Table of density and longitudinal speed of sound for crystals that contain platinum

This table collects density and longitudinal speed of sound for 16 crystals that contain platinum, all obtained from r2SCAN calculations in the unnamed code.

```
crystal               density (g/cm³)  longitudinal speed of sound (km/s)
NiCu2Pt (I4/mmm)               12.914                                4.66
TaAg2Pt2 (Cm)                  16.115                                4.21
In2Pt (I4/mcm)                 11.473                                3.67
Ti2NiPtGe2 (P-4m2)              8.456                                5.62
Al4NiPt2Ru (Pmmm)              10.197                                5.40
CoPtH6 (R-3)                    7.571                                3.69
Al6Co3PtRu2 (P4/mmm)            8.118                                6.57
Cr2Pd5Pt (I4/mmm)              11.717                                4.69
NiPtW2 (Pmmm)                  18.057                                4.85
ThPt (Cmcm)                    14.376                                3.40
CoPt7 (Fm-3m)                  19.780                                4.28
La4Pt4BiSb3 (P-43m)             9.812                                3.62
Ta8NiPt3 (P422)                16.970                                4.80
Ag3Pt (Cu3Au type)             12.955                                3.78
VPt3 (Cu3Au type)              17.835                                4.79
CuPtIrRu (P3m1)                16.533                                4.94
```

For these crystals, the longitudinal speed of sound is not a useful indicator of the density. The longitudinal speed of sound is highest for Al6Co3PtRu2, at 6.57 km/s, and lowest for ThPt, at 3.40 km/s.